**Calculated elastic constant C12, Debye temperature and shear modulus for crystals that contain carbon**

The table lists elastic constant C12, Debye temperature and shear modulus for 18 crystals that contain carbon. All values are calculated with PET-OMAD-S in UPET.

| crystal | structure | C12 (GPa) | elastic Debye temperature (K) | shear modulus (GPa) |
|---|---|---|---|---|
| Si3C5 | P-43m | 118 | 1307 | 230 |
| Be2C | antifluorite | 17 | 1612 | 216 |
| NbW2CN2 | P-6m2 | 208 | 592 | 204 |
| HfTiWC3 | P3m1 | 148 | 585 | 176 |
| Ti3VWC5 | R3m | 153 | 716 | 160 |
| HfTaNb2C4 | I-4m2 | 122 | 551 | 152 |
| TaNb2C3 | I4/mmm | 256 | 568 | 147 |
| HfTaVC2 | R3m | 99 | 477 | 131 |
| V4InC3 | P6_3/mmc | 109 | 633 | 122 |
| Al4C3 | R-3m | 132 | 871 | 106 |
| YNi2B2C | I4/mmm | 127 | 567 | 88 |
| NbGaC2 | P-3m1 | 184 | 461 | 63 |
| Nb2MoCN2 | P3m1 | 193 | 419 | 63 |
| Si4GeC | P3m1 | 52 | 544 | 57 |
| Zr2Nb4C3 | P-3m1 | 92 | 377 | 57 |
| TaGaC2 | P3m1 | 142 | 344 | 51 |
| Nb2Si4Ge3C3 | P3m1 | 111 | 375 | 38 |
| HfW3C4 | P-43m | 218 | 238 | 34 |

Be2C tops the table in Debye temperature with 1612 K, and HfW3C4 comes last with 238 K. Mostly, a crystal with a higher shear modulus also has a higher Debye temperature. Against the trend, HfTiWC3 has a higher shear modulus than Al4C3, 176 GPa against 106 GPa, while its Debye temperature of 585 K is lower than the 871 K of Al4C3.